## Calculated mean nearest-neighbour distance, bulk modulus and band gap of crystals that contain sulfur

This table collects the calculated mean nearest-neighbour distance, bulk modulus and band gap of 10 crystals that contain sulfur. SIESTA serves for all calculations, which use optB88-vdW.

| crystal | structure | mean nearest-neighbour distance (Å) | bulk modulus (GPa) | band gap (eV) |
|---|---|---|---|---|
| Sn4Se3S | Pm-3m | 3.037 | 51.97 | 0.00 |
| Te5S3 | Pm-3m | 3.021 | 59.17 | 0.00 |
| YS | rock salt | 2.766 | 96.02 | 0.00 |
| ZrS2 | P6_3mc | 2.576 | 40.74 | 0.84 |
| Mg5TeSe2S2 | I-4m2 | 2.571 | 45.45 | 1.97 |
| Ge3SnS4 | Pm | 2.533 | 24.89 | 1.04 |
| PdPtS2 | R3m | 2.354 | 64.80 | 0.00 |
| SnSO | P2_13 | 2.351 | 88.71 | 0.00 |
| TiS3 | P2_1/m | 2.286 | 46.14 | 0.30 |
| Pb2SeSO6 | Pm | 1.871 | 56.79 | 2.79 |

The table spans bulk modulus values between 24.89 GPa, for Ge3SnS4, and 96.02 GPa, for YS. A higher bulk modulus mostly goes with a smaller band gap in this set. One exception is Pb2SeSO6: its bulk modulus is higher than that of ZrS2 (56.79 GPa against 40.74 GPa), yet its band gap is larger (2.79 eV against 0.84 eV). Mg5TeSe2S2 and TiS3 show that a similar bulk modulus (45.45 GPa, 46.14 GPa) does not imply a similar band gap (1.97 eV, 0.30 eV).